Volume per atom, effective electron mass and effective hole mass of crystals that contain oxygen

Using AM05 in VASP 6.6.1, we obtained the volume per atom, effective electron mass and effective hole mass of 8 crystals that contain oxygen. The table shows them. The mean atomic mass is not a calculated result. It follows from the formula.

| crystal | volume per atom (Å³) | electron mass (mₑ) | mean atomic mass (u) | hole mass (mₑ) |
|---|---|---|---|---|
| NbInPb2O6 (Amm2) | 14.48 | 0.8 | 71.81 | 0.714 |
| SnO2 (rutile) | 12.25 | 0.2 | 50.24 | 1.404 |
| LaLuAl2O6 (I-42m) | 10.28 | 0.7 | 46.38 | 1.003 |
| MgZn3Cd2O6 (P31m) | 13.29 | 0.1 | 45.10 | 0.450 |
| ZnO (wurtzite) | 11.92 | 0.1 | 40.69 | 0.442 |
| Sr2SiO4 (I4/mmm) | 11.99 | 0.5 | 38.19 | 1.149 |
| LuScV2O8 (I-4m2) | 12.29 | 1.1 | 37.48 | 5.176 |
| ScNbO4 (Cmmm) | 11.99 | 0.8 | 33.64 | 2.175 |

The effective hole mass largely follows the effective electron mass. Crystals with a larger effective electron mass mostly show a larger effective hole mass. Compare NbInPb2O6 with SnO2. The effective electron mass of NbInPb2O6 is larger, at 0.8 mₑ against 0.2 mₑ. But its effective hole mass is smaller, at 0.714 mₑ against 1.404 mₑ. Whether every crystal here can be made is not settled by these calculations. Some are hypothetical.